**Point defects in crystals that contain nitrogen: maximum gap near the Fermi level, change in volume per atom and distance to the site's neighbours**

For 8 point defects in crystals that contain nitrogen, we calculated the maximum gap near the Fermi level, change in volume per atom and distance to the site's neighbours with r2SCAN+D3(BJ), using the unnamed plane-wave code. The results are collected in the table below.

| crystal | crystal structure | defect | max. gap near the Fermi level (eV) | change in volume (%) | mean distance to neighbours (Å) |
|---|---|---|---|---|---|
| Ga3AlN4 | P3m1 | C-doped, cell of 32 atoms | 2.423 | 0.7 | 1.95 |
| GeN2 | Pa-3 | F-doped, cell of 24 atoms | 2.683 | 1.9 | 2.02 |
| Al6C3N2 | R-3m | Zn-doped, cell of 44 atoms | 0.484 | 0.5 | 2.08 |
| Sc5GaN6 | P-3m1 | Ti-doped, cell of 48 atoms | 0.477 | -1.0 | 2.15 |
| ScN | P6_3/mmc | C-doped, cell of 32 atoms | 0.615 | 0.8 | 2.21 |
| GaN | wurtzite | Bi-doped, cell of 36 atoms | 1.186 | 3.6 | 2.28 |
| YSc3AlN5 | R3m | S-doped, cell of 30 atoms | 0.415 | 3.1 | 2.48 |
| BaHfN2 | P4/nmm | Ge-doped, cell of 32 atoms | 0.419 | 4.3 | 2.55 |

At the top of the range in change in volume per atom sits Ge-doped BaHfN2 with 4.3 %, and at the bottom Ti-doped Sc5GaN6 with -1.0 %. In most cases, the crystal with the larger change in volume per atom also has the larger distance to the site's neighbours. Compare C-doped Ga3AlN4 and Ti-doped Sc5GaN6: C-doped Ga3AlN4 has a larger change in volume per atom, 0.7 % against -1.0 %, and still its distance to the site's neighbours of 1.95 Å is smaller than the 2.15 Å of Ti-doped Sc5GaN6.